### Results for crystals that contain hydrogen: band gaps

Here we turn to 10 crystals that contain hydrogen. Their band gaps, as listed in the table, come from calculations with SCAN performed in GPAW 26.7.0. The structures used here are those obtained from a preceding relaxation with r2SCAN. Strictly speaking, the mean atomic mass is not an outcome of the calculations but a consequence of the composition given by the formula.

| crystal | band gap (eV) | mean atomic mass (u) |
|---|---|---|
| TaHO2 (P4/mmm) | 1.72 | 53.5 |
| GaIn3H12 (R-3m) | 0.76 | 26.6 |
| Cs2GeH6 (Fm-3m) | 1.90 | 38.3 |
| Ca2HgH6 (I4/mmm) | 0.00 | 31.9 |
| Sc2H2C (I-4m2) | 1.02 | 20.8 |
| In2H2C (I-4m2) | 0.70 | 48.7 |
| Y2H2C (I-4m2) | 0.57 | 38.4 |
| Zn2PH (P-6m2) | 0.00 | 40.7 |
| BaH2 (Pnma) | 3.27 | 46.4 |
| Al3GaH12 (R-3m) | 2.58 | 10.2 |

No clear relation between mean atomic mass and band gap emerges from this table. Similar as they are in mean atomic mass (38.3 u for Cs2GeH6, 38.4 u for Y2H2C), these two crystals are far apart in band gap (1.90 eV and 0.57 eV).